**Computed change in volume per atom and substitution energy of selected ruthenium-doped crystals**

This section collects change in volume per atom and substitution energy for 10 ruthenium-doped crystals. All values are my own PBE results from VASP.

| crystal | crystal structure | defect | change in volume (%) | substitution energy (eV) |
|---|---|---|---|---|
| Mo | bcc | Ru-doped, cell of 32 atoms | −0.37 | 0.563 |
| Pt | fcc | Ru-doped, cell of 27 atoms | −0.46 | 0.163 |
| GaInSb2 | P-4m2 | Ru-doped, cell of 32 atoms | −0.74 | 1.818 |
| Fe | I4/mmm | Ru-doped, cell of 32 atoms | 1.19 | 0.258 |
| AgOsS3 | R3c | Ru-doped, cell of 30 atoms | 0.09 | −0.517 |
| Co3NiSi8 | Fmmm | Ru-doped, cell of 24 atoms | 2.37 | 0.772 |
| Tc | fcc | Ru-doped, cell of 27 atoms | −0.15 | 0.038 |
| Zr3Co2Ni2Si5 | Pmm2 | Ru-doped, cell of 24 atoms | 1.56 | −0.036 |
| AlCu6Ir | P4/mmm | Ru-doped, cell of 32 atoms | −0.09 | 0.581 |
| MoN | P6_3/mmc | Ru-doped, cell of 32 atoms | 0.41 | 2.474 |

There is no evident tendency linking change in volume per atom and substitution energy among these entries. Of all entries, Ru-doped Co3NiSi8 shows the largest change in volume per atom (2.37 %) and Ru-doped GaInSb2 the smallest (−0.74 %).

The defects are neutral, and their energies are for atoms exchanged with the pure elements.